Crystals with the zinc-blende structure that contain nitrogen: band gap, volume per atom and density

We calculated the band gap, volume per atom and density of 9 crystals with the zinc-blende structure that contain nitrogen. The method was SCAN, and the program was VASP.

```
crystal  band gap (eV)  volume per atom (Å³)  density (g/cm³)
InN                0.0                  15.6             6.88
ScN                2.8                  14.5             3.37
ZnN                0.0                  11.6             5.69
GaN                2.0                  11.4             6.09
AlN                3.9                  10.4             3.28
NiN                0.0                   9.8             6.16
MnN                0.3                   9.4             6.07
CoN                0.0                   9.4             6.47
BN                 5.0                   5.9             3.51
```

The density generally decreases with increasing band gap. This holds for most, though not necessarily all, of the crystals. The trend does not hold for GaN and ZnN. GaN has a larger band gap than ZnN (2.0 eV and 0.0 eV). Its density of 6.09 g/cm³ is still higher than the 5.69 g/cm³ of ZnN. For BN 5.0 eV, AlN 3.9 eV, GaN 2.0 eV, InN 0.0 eV, the band gap decreases monotonically. The only change along the series is one element descending its group.